This table gives calculated values, not measured ones: the band gap and energy above the bulk of 13 sheets that contain bromine, obtained with LDA in CP2K.

```
crystal             form  band gap (eV)  energy above the bulk (J/m²)
ZnCdBr2Cl2  single layer            3.5                         0.129
CdBr2           2 layers            3.0                         0.133
ZrBrN           3 layers            1.7                         0.150
CrBr3       single layer            1.4                         0.145
Ti2BrN2Cl   single layer            0.5                         0.166
CrBrO       single layer            0.4                         0.162
CrSBr       single layer            0.4                         0.159
CrGaS2Br2       2 layers            0.3                         0.158
Zn2PBr      single layer            0.2                         0.195
MoAsBr          2 layers            0.0                         0.706
TiBrO       single layer            0.0                         0.167
LaBr2           3 layers            0.0                         0.150
Hg2PBr          3 layers            0.0                         0.246
```

Ranking the crystals by energy above the bulk and by band gap gives broadly opposite orders, with a higher energy above the bulk usually meaning a smaller band gap. The tendency does not hold between Ti2BrN2Cl and LaBr2: the energy above the bulk is 0.166 J/m² for Ti2BrN2Cl and 0.150 J/m² for LaBr2, but the band gap is 0.5 eV for Ti2BrN2Cl and 0.0 eV for LaBr2, so Ti2BrN2Cl has the larger band gap.